Comparing crystals of space group Fm-3m by density, formation energy and volume per atom

Below you will find 12 crystals of space group Fm-3m. Their density, formation energy and volume per atom were calculated with PBE, and the unnamed code was the program used. Only the mean atomic mass is not calculated here. It is simply derived from the formula of each crystal.

```
crystal     density (g/cm³)  formation energy (eV/atom)  mean atomic mass (u)  volume per atom (Å³)
ScCd2SbO6              6.25                     −1.5617                 48.75                12.962
Ba2ZrTiO6              6.06                     −3.1899                 50.97                13.979
Pr2ZrCoO6              7.07                     −2.6771                 52.80                12.402
Cs2AlCuCl6             3.67                     −1.4935                 56.90                25.775
Cs2CdMoF6              3.91                     −2.3158                 58.82                25.006
Cs2HgMoF6              4.46                     −2.3696                 67.63                25.159
ZrNbPb2O6              8.15                     −2.1885                 69.45                14.153
KHf2BiO6               8.19                     −2.4739                 70.11                14.213
Cs2AlCuBr6             4.57                     −1.2545                 83.58                30.401
CsTlCl3                4.04                     −1.3660                 88.73                36.450
Cs2AlCuI6              4.85                     −0.9485                111.77                38.233
In3W                  10.10                      0.9175                132.07                21.708
```

Looking down the column, Cs2AlCuI6 has the largest volume per atom in the table (38.233 Å³), while Pr2ZrCoO6 has the smallest (12.402 Å³). Next, compare mean atomic mass and volume per atom. In this table, a higher mean atomic mass usually goes along with a larger volume per atom. Exceptions do occur, such as KHf2BiO6 compared with Cs2AlCuCl6. With 70.11 u against 56.90 u, KHf2BiO6 has the higher mean atomic mass, but its volume per atom (14.213 Å³) is smaller than that of Cs2AlCuCl6 (25.775 Å³). For a further exception, take In3W and Cs2AlCuBr6. You would expect In3W, with the higher mean atomic mass of 132.07 u against 83.58 u, to follow the trend. Its volume per atom, however, is smaller: 21.708 Å³ for In3W compared with 30.401 Å³ for Cs2AlCuBr6. Consider the series Cs2AlCuCl6 25.775 Å³, Cs2AlCuBr6 30.401 Å³, Cs2AlCuI6 38.233 Å³. From one crystal to the next, a single element is replaced by the one below it in the same group, and each time the volume per atom increases. One caution: a calculation like this cannot show that all of these crystals can be made, and some of them exist only on paper.